Below are the density of states near the Fermi level and formation energy of 13 crystals of two elements. They were calculated with LDA. The program was VASP.

```
crystal           DOS within 0.2 eV of the Fermi level (states/eV per atom)  formation energy (eV/atom)
GaTe (P6_3/mmc)                                                         0.0                     -0.2933
Na2H (CdI2 type)                                                        0.2                     -0.1166
NiSi (Pnma)                                                             0.3                     -0.6066
ZnHg (P4/mmm)                                                           0.3                      0.0977
NbC (rock salt)                                                         0.4                     -0.6334
Al5Ag (P2/m)                                                            0.4                     -0.0218
Al2Ni (P-3m1)                                                           0.4                     -0.3279
ZnBi2 (I4/mmm)                                                          0.6                      0.1697
MnW3 (R-3m)                                                             0.8                      0.1316
Pd5Mo (P-62m)                                                           1.0                     -0.0950
CdCo (P6/mmm)                                                           1.0                      0.3139
NiPt (CsCl type)                                                        1.7                     -0.0076
SmBi (rock salt)                                                        6.0                     -0.8275
```

In this table, the formation energy and the density of states near the Fermi level show no clear relation. Among these crystals, the formation energy is highest for CdCo (0.3139 eV/atom). It is lowest for SmBi (-0.8275 eV/atom).